# Net spin moments per atom computed for crystals that contain strontium

For 10 crystals that contain strontium I have put together the net spin moments per atom below. None of these numbers are measured. They come from r2SCAN calculations run in VASP 6.6.1. Before these calculations, the structures were relaxed with PBE+U, which is a different method from the one used for the values here. I should add that the mean atomic mass was not calculated in the runs. You get it from the formula alone.

```
crystal	structure	mean atomic mass (u)	net moment per atom (μB)
Sr2Fe7F18	P-1	34	0.148
SrZrV2O8	C2/m	34	0.000
SrCa2Fe2O5	Immm	36	0.000
Sr2MnGaF9	P2_1	36	0.384
Sr2MnFeO5	Fmmm	41	0.109
BaSrCo4O8	Imm2	42	0.000
Sr3Nb2CrO9	P-3m1	43	0.133
Sr5Mn2SbO10	I4/mmm	46	0.389
Sr4NiCuO6	Cmcm	47	0.000
SrCo4BiO7	Cmc2_1	50	0.012
```

The 3 crystals that contain manganese have a mean net spin moment per atom of 0.294 μB, the others one of 0.042 μB. If you sort the crystals by mean atomic mass, the net spin moment per atom jumps around without any clear trend.